Computed surface energy and mean nearest-neighbour distance of films that contain lithium

The table lists the surface energy and mean nearest-neighbour distance of 9 films that contain lithium. I calculated all values with SevenNet-0+D3(BJ) in SevenNet.

```
crystal        crystal structure    film  surface energy (J/m²)  mean nearest-neighbour distance (Å)
LiAlO2(11-20)               R-3m   8.4 Å                  2.381                               1.8845
LiGeBO4(100)                 I-4   9.0 Å                  1.645                               1.5781
LiTaO3(11-20)                R3c   7.7 Å                  1.563                               1.9072
LiBiO3(11-20)               R-3c   8.2 Å                  1.251                               1.9651
LiNbO3(10-11)                R-3  13.0 Å                  0.969                               1.9109
LiInF4(010)                 Pbcn  11.7 Å                  0.651                               1.9735
Li4WO4(101)                 I4/m   5.8 Å                  0.623                               1.8950
LiCl(110)              rock salt  20.0 Å                  0.552                               2.4702
CsLiTeO4(100)                I-4   9.1 Å                  0.392                               2.0162
```

Where the surface energy is higher, the mean nearest-neighbour distance is mostly smaller. LiBiO3(11-20) does not follow this: its surface energy is higher than that of Li4WO4(101) (1.251 J/m² against 0.623 J/m²), yet its mean nearest-neighbour distance is larger (1.9651 Å against 1.8950 Å). Of the crystals in the table, LiAlO2(11-20) has the highest surface energy, at 2.381 J/m², and CsLiTeO4(100) has the lowest surface energy, at 0.392 J/m².